For 12 crystals of two elements, the table gives the bulk modulus and band gap as calculated with PBE0 in the unnamed plane-wave code. Mean atomic masses are obtained from the formulas alone and are not results of the calculations.

```
crystal               mean atomic mass (u)  bulk modulus (GPa)  band gap (eV)
Be2C (antifluorite)                   10.0                 213            2.6
Li2S (antifluorite)                   15.3                  43            5.0
Na2O (antifluorite)                   20.7                  52            4.2
Li2Se (antifluorite)                  31.0                  36            4.5
SrF2 (fluorite)                       41.9                  70            9.8
Li2Te (antifluorite)                  47.2                  28            3.8
Na2Te (antifluorite)                  57.9                  20            3.5
InN (zinc blende)                     64.4                 145            1.1
HfO2 (fluorite)                       70.2                 272            6.2
LaN (rock salt)                       76.5                 136            1.5
HgF2 (fluorite)                       79.5                 101            3.6
ZnTe (zinc blende)                    96.5                  48            2.8
```

In this set, the band gap does not follow the bulk modulus in any clear way. The 3 crystals that contain tellurium have a mean bulk modulus of 32 GPa, the others one of 119 GPa. In the series Li2S 43 GPa, Li2Se 36 GPa, Li2Te 28 GPa, one element moves down its group and the bulk modulus decreases at each step. HfO2 has the highest bulk modulus in the table (272 GPa), and Na2Te has the lowest bulk modulus (20 GPa).